For 6 crystals that contain strontium, band gaps as calculated with GLLB-SC using GPAW 26.7.0. Crystal structures relaxed with PBE+D3(BJ) before these calculations. Mean atomic mass follows from the formula, not from the calculations.

```
crystal    structure  mean atomic mass (u)  band gap (eV)
SrPbAsBr        Pmm2                112.41          1.187
SrPbAsI         Pmm2                124.16          1.000
SrPbPI          Pmm2                113.17          0.935
Sr2SnPbF8       P4mm                 54.43          5.626
SrZrBr2O2       P4mm                 61.77          4.814
SrH4O3        Pmc2_1                 17.46          8.406
```

On the whole, the larger the band gap, the lower the mean atomic mass. SrPbAsI and SrPbPI go against this. SrPbAsI has the larger band gap (1.000 eV against 0.935 eV) but a higher mean atomic mass (124.16 u against 113.17 u). Band gap ranges from 0.935 eV for SrPbPI to 8.406 eV for SrH4O3.